## Comparison of magnesium-doped crystals by change in volume per atom and distance to the site's neighbours

The change in volume per atom and distance to the site's neighbours of 9 magnesium-doped crystals follow, all computed in UPET 0.3.1 with PET-MAD-S 1.6.

| crystal | crystal structure | defect | change in volume (%) | mean distance to neighbours (Å) |
|---|---|---|---|---|
| LiAlO2 | P4_12_12 | Mg-doped, cell of 32 atoms | 1.71 | 1.9923 |
| AlGa2As2N | Pm | Mg-doped, cell of 24 atoms | 0.89 | 2.4388 |
| AlRu | CsCl type | Mg-doped, cell of 64 atoms | 0.70 | 2.7085 |
| Ge2BiSb3Te8 | P1 | Mg-doped, cell of 28 atoms | 0.61 | 3.0403 |
| LiNi2P2 | I4/mmm | Mg-doped, cell of 25 atoms | 0.58 | 2.9070 |
| GeSb2Te4 | R-3m | Mg-doped, cell of 28 atoms | −0.10 | 3.0109 |
| Li | hcp | Mg-doped, cell of 48 atoms | −0.23 | 3.0981 |
| GaIn2P3 | P3m1 | Mg-doped, cell of 24 atoms | −0.34 | 2.4846 |
| NaHF2 | I4/mcm | Mg-doped, cell of 32 atoms | −1.94 | 2.1966 |

Knowing the distance to the site's neighbours of a crystal here says little about its change in volume per atom. Of all entries, Mg-doped LiAlO2 shows the smallest distance to the site's neighbours, 1.9923 Å, and Mg-doped Li the largest distance to the site's neighbours, 3.0981 Å. Of the crystals listed, 3 contain aluminium. Their mean distance to the site's neighbours is 2.3799 Å, that of the others 2.7896 Å.